# Crystals that contain nickel and their computed density, bulk modulus, minimum optical phonon frequency and maximum zone-centre phonon frequency without LO shift

I calculated the density, bulk modulus, minimum optical phonon frequency and maximum zone-centre phonon frequency without LO shift of 10 crystals that contain nickel with PET-OMat-S, using UPET 0.3.1, and put the results in the table below.

```
crystal      structure  density (g/cm³)  bulk modulus (GPa)  min. optical phonon at Γ (cm⁻¹)  max. phonon at Γ, no LO shift (cm⁻¹)
MnFeCo3Ni3       P-4m2            8.669               168.2                              157                                   281
NiCuRu            I4mm           10.110               196.8                              149                                   254
Fe2Co2Ni3Pd       Pmm2            9.155               107.8                              135                                   267
Al3CoNiRh         P4mm            6.714               171.0                              129                                   373
NiCuSi2         Pmn2_1            5.751               132.7                              112                                   354
NiRuGe2           P2_1            9.201               154.2                              104                                   278
La2Ni5Cu5         Amm2            8.284               115.6                               74                                   291
Al3Ni2Ag        P4/mmm            6.282               130.8                               74                                   337
Mn3Fe3Ni4       P4/mmm            8.445               108.5                               70                                   274
Cd3Ni4Ge3         P2/m            8.159                99.9                               59                                   289
```

The density ranges from 5.751 g/cm³ for NiCuSi2 up to 10.110 g/cm³ for NiCuRu. Crystals with a higher density mostly have a lower maximum zone-centre phonon frequency without LO shift, though not in every case. One case that doesn't fit is MnFeCo3Ni3 compared with Mn3Fe3Ni4. The density of MnFeCo3Ni3 is 8.669 g/cm³ and that of Mn3Fe3Ni4 is 8.445 g/cm³, but the maximum zone-centre phonon frequency without LO shift of MnFeCo3Ni3 (281 cm⁻¹) is higher than the 274 cm⁻¹ of Mn3Fe3Ni4.

Keep in mind that these calculations say nothing about whether every crystal here can be made. Some are only hypothetical.